Calculated values of electron affinity and surface energy are given below for 7 films that contain antimony. All were obtained with LDA in GPAW 26.7.0.

| crystal | crystal structure | film | electron affinity (eV) | surface energy (J/m²) |
|---|---|---|---|---|
| GaInSb2(100) | Pmn2_1 | 4.4 Å | 3.99 | 0.463 |
| Bi3SbTe4S2(010) | Cm | 8.4 Å | 4.45 | 0.501 |
| CaZn2Sb2(11-20) | P-3m1 | 4.4 Å | 3.55 | 0.582 |
| Al2InSb3(11-20) | P3m1 | 6.6 Å | 4.99 | 0.653 |
| BiSb3Te4S2(010) | Cm | 4.2 Å | 3.87 | 0.320 |
| AlIn2Sb3(11-20) | P3m1 | 4.5 Å | 3.94 | 0.488 |
| GaSb(110) | zinc blende | 4.3 Å | 3.86 | 0.571 |

- At the ends of the range of the surface energy stand Al2InSb3(11-20) (0.653 J/m²) and BiSb3Te4S2(010) (0.320 J/m²).
- The electron affinity and the surface energy do not appear to be related in any clear way here.
- For BiSb3Te4S2(010) (3.87 eV) and GaSb(110) (3.86 eV), the electron affinity is nearly the same, whereas the surface energy is 0.320 J/m² for the former and 0.571 J/m² for the latter.